## Point defects in crystals that contain silver: distance to the site's neighbours and change in volume per atom

Calculations with PBEsol in VASP 6.6.1 gave the distance to the site's neighbours and change in volume per atom of 15 point defects in crystals that contain silver, which are listed in the table.

```
crystal,crystal structure,defect,mean distance to neighbours (Å),change in volume (%)
CsAgO,I4/mmm,"Cl-doped, cell of 36 atoms",2.3607,3.176
AlInAg2Se4,I-4,"Ge-doped, cell of 32 atoms",2.5123,1.024
YAgAu4,F-43m,"Pd-doped, cell of 24 atoms",2.6908,-0.654
TiAl4Ag2Mo,P4/mmm,"Ta-doped, cell of 32 atoms",2.7322,0.873
LiAg3,I4/mmm,4.17% Ni,2.7556,-1.568
AlAg,Pm,"25% Zn, +1.5% biaxial strain in the (001) plane",2.8401,0.173
Ag3Hg,Cu3Au type,"Al-doped, cell of 32 atoms",2.8569,-0.862
SrAg4SbAs,R3m,"Te-doped, cell of 28 atoms",2.8664,1.608
Al5Ag2,R-3m,5% Cd,2.8721,1.176
InAg3,Cmmm,"Pt-doped, +0.5% biaxial strain in the (110) plane, cell of 32 atoms",2.9032,-0.619
Ag3Sn,Pmmn,25% Sb,2.9759,0.597
Cd3Ag3Sn2,Pmm2,25% Ga,3.0132,-3.497
Zr3Ag,P4/mmm,"Zn-doped, −1% biaxial strain in the (001) plane, cell of 32 atoms",3.0275,-0.366
Al6Ag,C2/m,8.33% Pb,3.1053,8.454
Ba2AgSb,Heusler,"Si-doped, cell of 32 atoms",3.4612,-1.339
```

The distance to the site's neighbours and the change in volume per atom showed no clear relation in this table. Of all entries, Si-doped Ba2AgSb had the largest distance to the site's neighbours, at 3.4612 Å, and Cl-doped CsAgO the smallest, at 2.3607 Å.